Here are the calculated mean nearest-neighbour distance and maximum zone-centre phonon frequency without LO shift of 12 crystals of three elements. Method: SevenNet-0, run in SevenNet. The column with mean atomic mass needs no calculation. The formula fixes it.

| crystal | structure | mean nearest-neighbour distance (Å) | max. phonon at Γ, no LO shift (cm⁻¹) | mean atomic mass (u) |
|---|---|---|---|---|
| AlCu2Mo | F-43m | 2.60 | 293.21 | 63 |
| HfNbO4 | Pc | 2.09 | 579.38 | 56 |
| Ru3PbO8 | Cmmm | 1.99 | 602.26 | 53 |
| Ru2SiGe | Heusler | 2.60 | 169.72 | 76 |
| TiTaCo2 | P4/mmm | 2.57 | 187.34 | 87 |
| Hg2AsI | P3m1 | 2.84 | 97.21 | 151 |
| Al2Cd3O6 | R3m | 2.05 | 583.23 | 44 |
| FeNiB | Ima2 | 2.09 | 543.61 | 42 |
| TiHI | P6_3/mmc | 2.10 | 2575.56 | 59 |
| WMo2N3 | P-3m1 | 2.19 | 709.59 | 70 |
| Hf5Al2C3 | R-3m | 2.42 | 587.33 | 98 |
| Ta2AsP | P-6m2 | 2.56 | 301.17 | 117 |

Where the mean nearest-neighbour distance is larger, the maximum zone-centre phonon frequency without LO shift is usually lower. The trend fails for TiHI and Al2Cd3O6. TiHI has the larger mean nearest-neighbour distance of the two, 2.10 Å against 2.05 Å. Still, its maximum zone-centre phonon frequency without LO shift is higher, at 2575.56 cm⁻¹ against 583.23 cm⁻¹. Compare HfNbO4 and TiHI. Their mean nearest-neighbour distance is almost the same, 2.09 Å and 2.10 Å, but the maximum zone-centre phonon frequency without LO shift differs: 579.38 cm⁻¹ against 2575.56 cm⁻¹.